Calculated values only: mean nearest-neighbour distance and density of 12 crystals of three elements, obtained with Quantum ESPRESSO 7.5 at the rev-vdW-DF2 level. No calculation lies behind the mean atomic mass. It is fixed by the composition in the formula.

```
crystal,structure,mean nearest-neighbour distance (Å),density (g/cm³),mean atomic mass (u)
PdGeTe3,C2/m,2.630,6.17,112.37
BePbF4,Pnma,1.691,5.53,48.70
SrSi2Pb2,P-3m1,2.940,6.44,111.64
Sc2GeTe4,R3m,2.850,5.53,96.13
Bi4SeS,P3m1,3.000,8.71,157.83
PbSnS2,P4mm,2.777,6.33,97.51
HgPbS2,R3m,2.646,6.40,117.98
Mo2Te3Se,Pmn2_1,2.641,7.41,108.95
Si2GeC3,P3m1,1.836,3.91,27.47
Ge2Bi2Te5,R3m,2.982,6.96,133.47
Sn2SeS3,P2_1/m,2.608,4.75,68.76
Sb4SeS,P3m1,2.871,6.00,99.68
```

Between Si2GeC3 (3.91 g/cm³) and Bi4SeS (8.71 g/cm³) lies the whole spread of density in this table. In general, mean atomic mass and density go up together here, with a few departures. Not every pair fits. HgPbS2 has 117.98 u for the mean atomic mass and Mo2Te3Se has 108.95 u, but the density of HgPbS2 (6.40 g/cm³) is lower than that of Mo2Te3Se (7.41 g/cm³). HgPbS2 is less dense than Mo2Te3Se although its atoms are heavier. They take up more room: 30.6 Å³ per atom against 24.4 Å³. Since density is mean atomic mass over volume per atom, that accounts for it.